Calculated maximum atomic spin moment and maximum gap near the Fermi level of point defects in crystals that contain silicon

For this exercise we took 10 point defects in crystals that contain silicon and calculated their maximum atomic spin moment and maximum gap near the Fermi level with AM05, using SIESTA. The results are in the table. All structures had been relaxed with r2SCAN before we ran the calculations described here.

| crystal | crystal structure | defect | max. spin moment of an atom (μB) | max. gap near the Fermi level (eV) |
|---|---|---|---|---|
| SiGeO4 | Cmmm | Ta-doped, cell of 24 atoms | 0.63 | 2.461 |
| MgZnSiO4 | Cm | Ga-doped, cell of 28 atoms | 0.57 | 2.176 |
| Si5GeN8 | I-4 | N vacancy (next to 1 Ge and 2 Si), cell of 27 atoms | 0.30 | 1.338 |
| Hf2SiGeO8 | I-4 | In-doped, cell of 24 atoms | 0.09 | 3.880 |
| YTaSi2O8 | I-4 | Si vacancy (site 1 of 2), cell of 23 atoms | 0.67 | 2.665 |
| Mg3In2SiO8 | Cm | In vacancy (site 1 of 2), cell of 27 atoms | 0.63 | 2.302 |
| SiC | wurtzite | H-doped, cell of 48 atoms | 0.42 | 1.496 |
| Si2N2O | Cmc2_1 | Si vacancy, cell of 29 atoms | 0.87 | 4.668 |
| SnSiO4 | C222_1 | Bi-doped, cell of 24 atoms | 0.28 | 1.994 |
| LuScSi2O7 | C2 | Lu interstitial, cell of 34 atoms | 0.23 | 3.593 |

In this set of crystals, the maximum atomic spin moment told us little about the maximum gap near the Fermi level. We saw no clear pattern between them. Looking down the maximum atomic spin moment column, we found the largest value for the Si vacancy in Si2N2O (0.87 μB) and the smallest for In-doped Hf2SiGeO8 (0.09 μB).